For each of 12 films with (100) faces, the following table gives the surface energy and minimum direct gap as calculated with r2SCAN+D3(BJ)-ATM in the unnamed code.

```
crystal,crystal structure,film,surface energy (J/m²),minimum direct gap (eV)
MgGeN2(100),Pna2_1,13.8 Å,2.0,1.9
ScHfTaO6(100),P4_2nm,9.6 Å,1.5,4.2
SiGeO4(100),Cmmm,6.1 Å,1.2,4.2
Ba2ZrO4(100),I4/mmm,10.4 Å,1.1,3.3
Sr2ZnCu2S2O2(100),I4/mmm,7.9 Å,1.0,1.2
MgH2(100),rutile,6.7 Å,0.8,4.1
AlGa2As3(100),Imm2,4.0 Å,0.7,2.2
Mg2ZnCd2S5(100),Imm2,6.0 Å,0.7,2.5
BiVO4(100),I4_1/amd,11.0 Å,0.5,2.8
Ag3AsS4(100),Pmn2_1,7.7 Å,0.4,1.9
SrCl2(100),Pnnm,9.9 Å,0.4,5.8
SrAlGaSe4(100),P4/nbm,15.3 Å,0.4,2.6
```

With 5.8 eV, SrCl2(100) shows the largest minimum direct gap in the table, while the smallest minimum direct gap, 1.2 eV, belongs to Sr2ZnCu2S2O2(100). Here the minimum direct gap and the surface energy appear to be largely unrelated. Averaged over the 3 entries that contain sulfur, the minimum direct gap is 1.9 eV, whereas the remaining crystals average 3.5 eV.